Calculated formation energy, mean nearest-neighbour distance and density of crystals of three elements

In the table below, 7 crystals of three elements are listed together with their formation energy, mean nearest-neighbour distance and density, which were calculated with PBE+D3 using CP2K 2026.2. The values of the mean atomic mass follow directly from the chemical formula and are not calculated results.

| crystal | structure | formation energy (eV/atom) | mean atomic mass (u) | mean nearest-neighbour distance (Å) | density (g/cm³) |
|---|---|---|---|---|---|
| SrAu2O4 | I4_1/a | -1.190 | 77.9 | 2.115 | 8.92 |
| Ca4Te3Se | P-4m2 | -1.504 | 77.8 | 2.969 | 3.55 |
| HgSiO3 | R32 | -1.421 | 55.3 | 1.919 | 8.38 |
| K4HBr3 | P4/mmm | -1.528 | 49.6 | 3.076 | 2.38 |
| Ga2TeSe2 | R-3m | -0.380 | 85.0 | 2.621 | 5.82 |
| Zn3HgSe4 | P3m1 | -0.563 | 89.1 | 2.488 | 6.05 |
| NaBiSe2 | Imma | -0.705 | 97.5 | 2.957 | 6.11 |

K4HBr3 is found to have the largest mean nearest-neighbour distance in the table (3.076 Å), while HgSiO3 has the smallest (1.919 Å). For most entries, a higher density is accompanied by a smaller mean nearest-neighbour distance. An exception is found in SrAu2O4 and HgSiO3: SrAu2O4 has the higher density of the two (8.92 g/cm³ against 8.38 g/cm³), yet its mean nearest-neighbour distance is larger than that of HgSiO3 (2.115 Å against 1.919 Å).